# Mean nearest-neighbour distance and Young's modulus of crystals of space group R-3m

Mean nearest-neighbour distance and Young's modulus of 10 crystals of space group R-3m, from rVV10 calculations in the unnamed code.

<table>
<tr><th>crystal</th><th>mean nearest-neighbour distance (Å)</th><th>Young's modulus (GPa)</th></tr>
<tr><td>C</td><td>1.43</td><td>273.15</td></tr>
<tr><td>ZnCdC2N4</td><td>1.50</td><td>60.36</td></tr>
<tr><td>MgGa2Se4</td><td>2.46</td><td>45.46</td></tr>
<tr><td>GeSe</td><td>2.61</td><td>48.93</td></tr>
<tr><td>CdCl2</td><td>2.68</td><td>28.83</td></tr>
<tr><td>Ge4Te3Se</td><td>2.71</td><td>42.76</td></tr>
<tr><td>GePb3Se4</td><td>2.73</td><td>33.99</td></tr>
<tr><td>CdI2</td><td>3.04</td><td>23.20</td></tr>
<tr><td>PbBi2Te2S2</td><td>3.05</td><td>53.20</td></tr>
<tr><td>SnI2</td><td>3.23</td><td>19.46</td></tr>
</table>

Young's modulus tends to fall as mean nearest-neighbour distance rises in this table. Against the trend, PbBi2Te2S2 has a larger mean nearest-neighbour distance than CdCl2, 3.05 Å against 2.68 Å, while its Young's modulus of 53.20 GPa is higher than the 28.83 GPa of CdCl2. C tops the table in Young's modulus with 273.15 GPa, and SnI2 comes last with 19.46 GPa.